The values in the table are computed ones: the volume per atom, minimum optical phonon frequency, maximum zone-centre phonon frequency without LO shift and formation energy of 12 crystals that contain silicon, from PET-OMat-S runs in UPET 0.3.1.

| crystal | structure | volume per atom (Å³) | min. optical phonon at Γ (cm⁻¹) | max. phonon at Γ, no LO shift (cm⁻¹) | formation energy (eV/atom) |
|---|---|---|---|---|---|
| Hf2Ti3Nb3Si8 | Pmm2 | 16.1 | -84 | 391 | -0.43 |
| Ti3SiGe4 | P-43m | 24.5 | -53 | 309 | 0.42 |
| ZrPt2Si3 | Pmc2_1 | 16.4 | 19 | 385 | -0.67 |
| Pt3RuSi3Ge | Pm | 15.3 | 46 | 396 | -0.61 |
| InPt5Si | P4/mmm | 16.3 | 58 | 355 | -0.54 |
| Co2Pd2SiGe | P-6m2 | 13.2 | 67 | 313 | -0.19 |
| CoNi7Si4 | P-3m1 | 10.9 | 79 | 400 | -0.49 |
| ZrPdSi2 | Pmn2_1 | 15.9 | 96 | 349 | -0.63 |
| Ta3Si4Ge2 | C2 | 15.3 | 99 | 381 | -0.37 |
| Ti3MoSi4 | Pmm2 | 14.9 | 119 | 424 | -0.44 |
| VWSi | half-Heusler | 17.3 | 171 | 252 | 0.59 |
| IrMoSi | half-Heusler | 16.7 | 235 | 289 | -0.27 |

If you compare two crystals from the table, the one with the larger volume per atom usually has the lower maximum zone-centre phonon frequency without LO shift. An example that breaks the trend is Hf2Ti3Nb3Si8, which has a larger volume per atom than Co2Pd2SiGe (16.1 Å³ and 13.2 Å³) but a maximum zone-centre phonon frequency without LO shift that is higher (391 cm⁻¹ and 313 cm⁻¹). With nearly equal volume per atom (16.4 Å³ and 16.7 Å³), ZrPt2Si3 and IrMoSi still end up with quite different values of the maximum zone-centre phonon frequency without LO shift, 385 cm⁻¹ and 289 cm⁻¹.

Negative values in the phonon frequency column are imaginary frequencies. Their presence shows that the structure, in the form given here, is not stable.